Crystals that contain oxygen: formation energy, volume per atom and band gap

This table gives 19 crystals that contain oxygen and their formation energy, volume per atom and band gap. All values come from PBE calculations run in the unnamed code.

```
crystal                 formation energy (eV/atom)  volume per atom (Å³)  band gap (eV)
Ca2TaBiO6 (I4/m)                             -2.43                  14.4           2.55
Ca3Zn2O5 (R-3m)                              -2.24                  12.3           2.76
ZnCuSn2O6 (R3)                               -1.25                  11.8           0.00
Ag2O (CdI2 type)                              0.04                  14.7           0.00
CdO (wurtzite)                               -1.01                  16.9           0.00
Ag4SO (P-43m)                                -0.09                  22.2           0.72
Sc2TaNbO8 (P2)                               -3.13                  11.9           3.64
LiCuO (I4/mmm)                               -1.20                  11.7           1.45
AlGaSiO5 (Pc)                                -2.54                  11.6           3.81
ZrW3O8 (P2/m)                                -2.11                  11.8           0.00
Ca4TaNbAl2O12 (I4/mmm)                       -2.94                  11.8           1.44
ScB3O6 (C2)                                  -2.69                  11.9           4.23
Zn4CdCuO6 (Cm)                               -1.13                  12.9           0.00
Na2GeO3 (Cmc2_1)                             -1.77                  14.4           2.98
ZrSiO4 (I4_1/amd)                            -3.12                  11.2           4.59
KTe2O6 (Fd-3m)                               -1.11                  16.1           0.00
KLaTa2O6 (P4/mmm)                            -2.76                  13.3           0.00
HfNbO4 (I4_1/a)                              -2.83                  11.3           0.00
AuBiO2 (P4mm)                                -0.30                  16.5           0.00
```

Of the crystals in the table, Ag2O has the highest formation energy, at 0.04 eV/atom. Sc2TaNbO8 has the lowest, at -3.13 eV/atom. The formation energy and the volume per atom tend to rise together. A higher formation energy usually goes with a larger volume per atom. LiCuO and KLaTa2O6 are an exception. LiCuO has the higher formation energy (-1.20 eV/atom against -2.76 eV/atom). Yet its volume per atom is smaller, at 11.7 Å³ against 13.3 Å³. The mean formation energy is -2.97 eV/atom for the 3 crystals that contain niobium. It is -1.61 eV/atom for the rest.